**Overview of density of states near the Fermi level and distance to the site's neighbours for point defects in crystals that contain aluminium**

I've put the density of states near the Fermi level and distance to the site's neighbours of 10 point defects in crystals that contain aluminium into the table below. The figures come from LDA calculations run in VASP.

```
crystal     crystal structure                                              defect  DOS within 0.4 eV of the Fermi level (states/eV per atom)  mean distance to neighbours (Å)
NbAl3                  I4/mmm                          Hf-doped, cell of 36 atoms                                                       0.19                            2.819
AlAg                  WC type  8.33% Si, −0.8% biaxial strain in the (0001) plane                                                       0.26                            2.804
Al6NiAg2Pt                 Cm                                            16.7% Si                                                       0.27                            2.816
Al4CuPt                  I422                          Sn-doped, cell of 24 atoms                                                       0.35                            3.024
Al4CuRu                  R-3m                                            6.25% Zn                                                       0.39                            2.728
TiAl2                I4_1/amd                          Zn-doped, cell of 24 atoms                                                       0.45                            2.767
AlRu                CsCl type                          Si-doped, cell of 32 atoms                                                       0.68                            2.508
Mn2AlAg                P4/mmm                                            12.5% Cu                                                       0.79                            2.664
TiAl3Mo3                   R3                          Zr-doped, cell of 35 atoms                                                       0.80                            2.802
AlRh3                P6_3/mmc                          Ga-doped, cell of 24 atoms                                                       0.94                            2.659
```

- The table suggests that the density of states near the Fermi level tends to be lower in crystals whose distance to the site's neighbours is larger, at least as a rule.
- There are exceptions, such as Sn-doped Al4CuPt compared with AlAg with 8.33% Si. The distance to the site's neighbours is larger for Sn-doped Al4CuPt, at 3.024 Å rather than 2.804 Å, and yet the density of states near the Fermi level is higher, at 0.35 states/eV per atom rather than 0.26 states/eV per atom.
- Zr-doped TiAl3Mo3 is another exception: its distance to the site's neighbours is larger than that of Al4CuRu with 6.25% Zn (2.802 Å against 2.728 Å), yet its density of states near the Fermi level is higher (0.80 states/eV per atom against 0.39 states/eV per atom).
- Although Al6NiAg2Pt with 16.7% Si and Zr-doped TiAl3Mo3 share nearly the same distance to the site's neighbours, 2.816 Å against 2.802 Å, the density of states near the Fermi level of Al6NiAg2Pt with 16.7% Si is 0.27 states/eV per atom and that of Zr-doped TiAl3Mo3 is 0.80 states/eV per atom, a clear difference.
- Ga-doped AlRh3 has the highest density of states near the Fermi level in the table, at 0.94 states/eV per atom, and Hf-doped NbAl3 the lowest, at 0.19 states/eV per atom.